Mean nearest-neighbour distance and density computed for a set of crystals of space group Pn-3m

Below are the calculated mean nearest-neighbour distance and density of 18 crystals of space group Pn-3m. The calculations used MACE-MPA-0 as implemented in MACE 0.3.16. The mean atomic mass depends only on the formula of a crystal and is therefore not part of the calculated results.

```
crystal     mean nearest-neighbour distance (Å)  density (g/cm³)  mean atomic mass (u)
Au2S                                     2.3048            9.382                 142.0
Hg2O                                     2.2935            9.324                 139.1
V2CoNi3Sn2                               2.6150            8.660                  71.8
Hg3P2                                    2.7501            8.605                 132.7
Zn3Bi2                                   2.8428            7.207                 122.8
Sn3Bi2                                   3.1791            6.496                 154.8
LiCu3O2                                  2.2019            5.799                  38.3
Sn3As2                                   2.9251            5.451                 101.2
Sn3Sb2                                   3.1105            5.372                 119.9
Cd3P2                                    2.7172            5.365                  79.8
Ag2S                                     2.3654            5.049                  82.6
Mg3Bi2                                   2.9820            4.991                  98.2
Zn3P2                                    2.4719            4.607                  51.6
Mg3Sb2                                   2.8971            3.509                  63.3
Na3LiO2                                  2.3499            2.242                  18.0
Na2O                                     2.1749            1.624                  20.7
Li2O                                     1.8363            1.301                  10.0
Li2S                                     2.2807            1.044                  15.3
```

The highest density in the table belongs to Au2S (9.382 g/cm³), the lowest to Li2S (1.044 g/cm³). In most pairs of crystals, the one with the higher density also has the higher mean atomic mass.

A departure from this pattern is seen for V2CoNi3Sn2 and Sn3Sb2. Their densities are 8.660 g/cm³ and 5.372 g/cm³, so V2CoNi3Sn2 has the higher density, but the mean atomic masses are 71.8 u and 119.9 u, so the mean atomic mass of V2CoNi3Sn2 is lower. Each atom in Sn3Sb2 occupies more volume than in V2CoNi3Sn2, 37.069 Å³ against 13.766 Å³. Since density is the mean atomic mass divided by this volume, the larger volume makes Sn3Sb2 the less dense of the two despite its heavier atoms. Likewise, LiCu3O2 has the higher density when set against Mg3Bi2, at 5.799 g/cm³ versus 4.991 g/cm³, while its mean atomic mass, at 38.3 u, is lower than the 98.2 u of Mg3Bi2. Density equals mean atomic mass over volume per atom. The atoms of Mg3Bi2 are heavier than those of LiCu3O2, but they also take up more room, 32.661 Å³ compared with 10.957 Å³, and this is what makes Mg3Bi2 the less dense crystal.